Calculated Debye temperature, minimum optical phonon frequency and elastic constant C44 of crystals that contain aluminium

The table below lists the Debye temperature, minimum optical phonon frequency and elastic constant C44 of 11 crystals that contain aluminium, as calculated with MACE-MPA-0 in MACE 0.3.16.

| crystal | elastic Debye temperature (K) | min. optical phonon at Γ (cm⁻¹) | C44 (GPa) |
|---|---|---|---|
| Ca2AlSbO6 (Fm-3m) | 669.6 | -204.69 | 106.41 |
| SrHfAl2O6 (P4/mmm) | 608.1 | -180.22 | 110.67 |
| BaTiAl2O6 (P4/mmm) | 595.1 | -313.06 | 64.63 |
| Ta2Al3C4 (P6_3/mmc) | 584.0 | 42.05 | 125.45 |
| TiAl2Ru3 (P4/mmm) | 525.6 | 115.79 | 107.12 |
| ScAlCu2O4 (P-3m1) | 479.6 | 58.93 | 25.59 |
| Ti3Al2Cu2 (I4mm) | 462.0 | 91.53 | 91.11 |
| Sc2AlInN4 (P-4m2) | 457.5 | 96.83 | 56.69 |
| TaAlN2 (P3m1) | 427.4 | 158.65 | 62.84 |
| NaAlH4 (I-4m2) | 374.3 | -272.94 | 3.62 |
| AlInCd2O5 (P6_3/mmc) | 331.8 | 21.41 | 23.14 |

Crystals with a higher Debye temperature tend, on the whole, to have a higher elastic constant C44 as well. An exception is Ca2AlSbO6 compared with Ta2Al3C4: its Debye temperature is higher, 669.6 K against 584.0 K, yet its elastic constant C44, 106.41 GPa, is lower than the 125.45 GPa of Ta2Al3C4. A further exception is BaTiAl2O6, whose Debye temperature is higher than that of TiAl2Ru3 (595.1 K against 525.6 K), yet whose elastic constant C44, at 64.63 GPa, is lower than the 107.12 GPa found for TiAl2Ru3.

Where a phonon frequency in the table is negative, it should be read as imaginary. An imaginary frequency means that the structure, as given, is not stable.